Computed values for films that contain silicon: electron affinity, band gap and ionisation energy

Below are the electron affinity, band gap and ionisation energy of 7 films that contain silicon. None of these numbers comes from experiment. They were all calculated in SIESTA at the vdW-DF-cx level. Before these calculations, each structure was relaxed with PBE.

```
crystal,crystal structure,film,electron affinity (eV),band gap (eV),ionisation energy (eV)
Al4SiC2(11-20),R-3m,7.1 Å,3.79,0.281,4.07
Si2N2O(010),Cmc2_1,5.5 Å,3.91,2.522,6.43
Y2Si2O7(110),C2/m,16.3 Å,1.88,4.328,6.20
SiGe(100),Pmma,"9.9 Å, H-capped",3.44,1.143,4.58
ZnSiN2(11-20),R3m,4.6 Å,4.46,1.014,5.48
SiGeO4(001),P2_1/c,7.1 Å,4.22,2.915,7.13
Si2Ge(001),C2/m,"11.5 Å, H-capped",3.62,0.944,4.56
```

Start with the extremes. SiGeO4(001) has the highest ionisation energy in the table, at 7.13 eV. Al4SiC2(11-20) has the lowest, at 4.07 eV. There is a trend here. As the ionisation energy goes up, the band gap tends to go up too. Expect some exceptions. Not every pair follows the trend. For Si2N2O(010) the ionisation energy is 6.43 eV and the band gap is 2.522 eV. For Y2Si2O7(110) they are 6.20 eV and 4.328 eV. So Si2N2O(010) has the higher ionisation energy, but its band gap is smaller. Look at the 3 crystals that contain oxygen. On average their ionisation energy is 6.59 eV. For all the others it is 4.67 eV.